## Table of shear modulus and formation energy for crystals that contain boron

Listed below are 13 crystals that contain boron with their shear modulus and formation energy. All values were computed with PET-MAD-S 1.6 using UPET.

| crystal | structure | shear modulus (GPa) | formation energy (eV/atom) |
|---|---|---|---|
| TaV3B4 | Cm | 215 | −0.87 |
| LuYB4C4 | P4/m | 102 | −0.56 |
| Ga5BP6 | Cm | 61 | −0.44 |
| Al2B4AsP5 | Pmm2 | 90 | −0.31 |
| Zr2RuB | P6_3/mmc | 62 | −0.30 |
| CuPdIr2B2 | Cc | 78 | −0.30 |
| Al2GaBAs4 | P3m1 | 49 | −0.28 |
| AlB3As2P2 | R3m | 84 | −0.16 |
| B5As3N2 | Imm2 | 91 | −0.04 |
| In2B2AsP3 | Pmm2 | 51 | −0.01 |
| AlB3Sb2P2 | Amm2 | 73 | 0.11 |
| InB2Sb3 | Imm2 | 46 | 0.28 |
| Ag2B | rutile | 11 | 0.79 |

Crystals with a higher shear modulus tend to have a lower formation energy. The trend does not hold for B5As3N2 relative to Ga5BP6: shear modulus 91 GPa against 61 GPa, formation energy −0.04 eV/atom against −0.44 eV/atom. The crystal with the higher shear modulus thus has the higher formation energy. Extremes of formation energy: maximum 0.79 eV/atom (Ag2B), minimum −0.87 eV/atom (TaV3B4).